For 15 films with (100) faces, we calculated work function and surface energy with PBEsol as implemented in Quantum ESPRESSO 7.5, and the results are collected below.

```
crystal        crystal structure    film  work function (eV)  surface energy (J/m²)
LiZr(100)                 P4/nmm   4.5 Å               3.330                   1.31
CdAg3(100)                  Pnnm   7.5 Å               4.545                   0.99
HfTi5N6(100)                C2/m   4.5 Å               3.374                   3.12
TaNbC2(100)                 C2/m  11.0 Å               4.073                   3.53
Ni3Sb(100)                  Pmmn   6.3 Å               4.733                   1.44
CaPd2As2(100)             I4/mmm   8.6 Å               4.188                   0.93
Sb2Te3(100)                 Immm   6.5 Å               4.721                   0.29
CuAu2Pt3(100)               C2/m   4.2 Å               5.539                   1.96
NiPtW(100)                  Imm2   6.8 Å               4.923                   3.04
CoNiB2(100)                 C2/m   3.6 Å               5.107                   2.54
Ti2W3(100)                  C2/m  12.9 Å               4.406                   3.50
SrCu2Ge2(100)             I4/mmm   6.3 Å               3.940                   1.16
FeCo(100)                   Cmmm   8.4 Å               4.229                   2.93
VO2(100)                P4_2/mnm  11.3 Å               5.731                   0.70
In3AsPN(100)                Imm2   8.0 Å               4.793                   0.61
```

Sorting the table by surface energy does not bring the work function into any clear order. For the work function, the extremes are VO2(100) (5.731 eV) and LiZr(100) (3.330 eV).